# Maximum atomic spin moment and gap between filled and empty levels computed for zinc vacancies

The table lists the maximum atomic spin moment and gap between filled and empty levels of 13 zinc vacancies, as calculated with HSE06 in VASP 6.6.1. The calculations were based on structures previously relaxed with r2SCAN.

```
crystal    crystal structure                                      defect  max. spin moment of an atom (μB)  gap between filled and empty levels (eV)
ScZnInO4                 R3m                Zn vacancy, cell of 27 atoms                               0.6                                     1.714
ScZnGaO4                 R3m                Zn vacancy, cell of 27 atoms                               0.5                                     1.364
Zn2Sn3O8              P6_3mc  Zn vacancy (4-fold site), cell of 25 atoms                               0.5                                     1.427
MgZnO2                    Pm  Zn vacancy (site 2 of 3), cell of 23 atoms                               0.5                                     0.652
ZnGa2O4               spinel                Zn vacancy, cell of 27 atoms                               0.4                                     1.372
MgZn5O6                 C222  Zn vacancy (site 2 of 3), cell of 23 atoms                               0.4                                     0.954
MgZnCd2S4               P3m1                Zn vacancy, cell of 31 atoms                               0.4                                     0.635
Mg2ZnCdO4                 Cm  Zn vacancy (site 1 of 2), cell of 31 atoms                               0.4                                     0.000
Mg3Zn5S8                  Pm  Zn vacancy (site 5 of 5), cell of 31 atoms                               0.4                                     0.332
ZnSnO3                   R32                Zn vacancy, cell of 39 atoms                               0.3                                     0.558
Zn4GeSnO8              F-43m                Zn vacancy, cell of 27 atoms                               0.2                                     0.000
ZnGeN2                  R-3m                Zn vacancy, cell of 27 atoms                               0.1                                     0.000
K4ZnP2                  R-3m                Zn vacancy, cell of 27 atoms                               0.0                                     0.598
```

The gap between filled and empty levels mostly increases along with the maximum atomic spin moment. The Zn vacancy in Mg2ZnCdO4 does not follow this tendency. Compared with the Zn vacancy in K4ZnP2, it has the larger maximum atomic spin moment (0.4 μB against 0.0 μB), but the smaller gap between filled and empty levels (0.000 eV against 0.598 eV).